Calculated values of mean nearest-neighbour distance, density and band gap across crystals of space group Cmc2_1

We compute the mean nearest-neighbour distance, density and band gap of 16 crystals of space group Cmc2_1 with HSE06, using the unnamed code, and collect the results in the table below. We derive the mean atomic mass from each formula, independently of the calculations.

| crystal | mean nearest-neighbour distance (Å) | density (g/cm³) | band gap (eV) | mean atomic mass (u) |
|---|---|---|---|---|
| ZrHf2AlN | 2.3651 | 9.61 | 0.000 | 97.8 |
| Ag2SnSeS2 | 2.4659 | 5.10 | 1.136 | 79.6 |
| Ag2SiTe3 | 2.5929 | 5.66 | 1.300 | 104.4 |
| Ga3SbN2 | 2.0954 | 6.38 | 1.327 | 59.8 |
| Ge2As2O | 2.0533 | 4.70 | 1.505 | 62.2 |
| Ga3AsN2 | 2.0498 | 6.01 | 2.330 | 52.0 |
| Cu2SiS3 | 2.1745 | 3.90 | 2.496 | 41.9 |
| Zn2GaNO2 | 1.9215 | 5.79 | 2.602 | 41.1 |
| Ga3PN2 | 2.0310 | 5.36 | 2.902 | 44.7 |
| Ti2N2O | 1.8393 | 2.86 | 3.272 | 27.9 |
| TaZn2N3 | 1.9578 | 7.71 | 3.612 | 59.0 |
| NbBiO4 | 1.9973 | 7.25 | 3.736 | 61.0 |
| Ge2N2O | 1.7800 | 4.52 | 4.449 | 37.9 |
| ScTaO4 | 1.9505 | 6.33 | 5.142 | 48.3 |
| HC2N3 | 1.3040 | 3.26 | 6.128 | 11.2 |
| BaMgF4 | 2.0846 | 4.45 | 9.159 | 39.6 |

The mean atomic mass and the band gap run in opposite directions: where the mean atomic mass is higher, the band gap is usually smaller. NbBiO4 and Cu2SiS3 illustrate a departure: the mean atomic mass is 61.0 u for NbBiO4 and 41.9 u for Cu2SiS3, but the band gap of NbBiO4 (3.736 eV) is larger than that of Cu2SiS3 (2.496 eV). We find a further counterexample in ScTaO4 and Ti2N2O. With 48.3 u, ScTaO4 has the higher mean atomic mass, while Ti2N2O reaches 27.9 u. The band gap of ScTaO4, however, is larger, at 5.142 eV compared with 3.272 eV for Ti2N2O. The series Ga3PN2 2.902 eV, Ga3AsN2 2.330 eV, Ga3SbN2 1.327 eV differs in one element only, taken down a group, and shows a band gap that falls throughout.